Listed below are the band gap and lattice parameter c of 6 crystals of space group Pmn2_1 that contain tellurium, as calculated with PBE in GPAW.

```
crystal,band gap (eV),c (Å)
Ru2TeC,0.000,5.4853
MnCdTe2,0.385,7.4868
CuAgAs2Te2,0.000,5.9958
OsSnTe,0.515,6.7630
RuTeSe,0.447,6.2413
FeTeSe,0.224,6.0281
```

Crystals with a larger band gap mostly have a larger lattice parameter c as well, though the rule does not hold for every pair. Against this tendency, OsSnTe has a larger band gap than MnCdTe2 (0.515 eV against 0.385 eV) but a smaller lattice parameter c (6.7630 Å against 7.4868 Å).

Band gaps calculated with PBE are usually smaller than measured ones.